For 6 crystals that contain calcium, the mean nearest-neighbour distance, elastic constant C11, elastic constant C12 and effective electron mass were calculated in GPAW 26.7.0 with PBE, and the table collects the results.

| crystal | structure | mean nearest-neighbour distance (Å) | C11 (GPa) | C12 (GPa) | electron mass (mₑ) |
|---|---|---|---|---|---|
| Ca3Te2Se | P-6m2 | 3.122 | 67.3 | 25 | 0.51 |
| Sr2CaO3 | P-3m1 | 2.528 | 165.4 | 52 | 0.55 |
| CaC2 | I4/mmm | 1.697 | 96.4 | 27 | 0.46 |
| Rb2CaZnBr6 | Fm-3m | 2.917 | 38.4 | 16 | 0.32 |
| K2Ca2AsP | P4mm | 3.038 | 48.0 | 4 | 0.26 |
| CaSnO3 | cubic perovskite | 2.196 | 296.0 | 78 | 0.21 |

Crystals with a larger mean nearest-neighbour distance mostly had a lower elastic constant C12. Ca3Te2Se and Rb2CaZnBr6 went against this. Ca3Te2Se had the larger mean nearest-neighbour distance, 3.122 Å against 2.917 Å, but its elastic constant C12, 25 GPa, was higher than the 16 GPa of Rb2CaZnBr6. For mean nearest-neighbour distance, the extremes were Ca3Te2Se at 3.122 Å and CaC2 at 1.697 Å.